## Comparing crystals that contain manganese by magnetocrystalline anisotropy per volume and orbital moment of the most magnetic element

Below you will find 17 crystals that contain manganese. Their magnetocrystalline anisotropy per volume and orbital moment of the most magnetic element were calculated with LDA, and the unnamed code was the program used. Only the mean atomic mass is not calculated here. It is simply derived from the formula of each crystal.

```
crystal   structure  mean atomic mass (u)  magnetic anisotropy per volume, positive for an easy axis (MJ/m³)  orbital moment of the most magnetic element (μB)
MnAlNiIr       Pmmm                    83                                                             −11.45                                             0.034
Mn3Sn      P6_3/mmc                    71                                                              −1.75                                             0.006
Mn3Ge2Pb     P6/mmm                    86                                                              −1.61                                             0.021
MnGaNiRh       Pmmm                    72                                                              −1.47                                             0.020
MnInNiRh       Pmmm                    83                                                              −0.91                                             0.021
MnB2         P6/mmm                    26                                                              −0.74                                             0.007
MnZnNiRh       Pmmm                    70                                                              −0.22                                             0.018
Mn4FeCo3     P4/mmm                    57                                                              −0.13                                             0.017
Mn4Co3Ni     P4/mmm                    57                                                              −0.01                                             0.015
Mn4N          Pm-3m                    47                                                               0.00                                             0.017
MnNi      CsCl type                    57                                                               0.00                                             0.014
MnCoRhGe      F-43m                    72                                                               0.00                                             0.018
Mn3Ge2Sn     P6/mmm                    71                                                               0.29                                             0.029
MnNiSi     P6_3/mmc                    47                                                               0.40                                             0.023
MnN          I4/mmm                    34                                                               1.57                                            −0.002
LaMnGe       P4/nmm                    89                                                               1.60                                             0.021
MnIr         P4/mmm                   124                                                               3.81                                             0.039
```

Among these crystals, MnIr has the highest orbital moment of the most magnetic element (0.039 μB). The lowest value, −0.002 μB, is found for MnN. One trend stands out: when the orbital moment of the most magnetic element is higher, the mean atomic mass is in most cases higher too. Looking closely, MnNiSi and Mn3Sn do not fit the pattern. The orbital moment of the most magnetic element is 0.023 μB for MnNiSi and 0.006 μB for Mn3Sn, while the mean atomic mass is 47 u for MnNiSi and 71 u for Mn3Sn, so the mean atomic mass of MnNiSi is lower.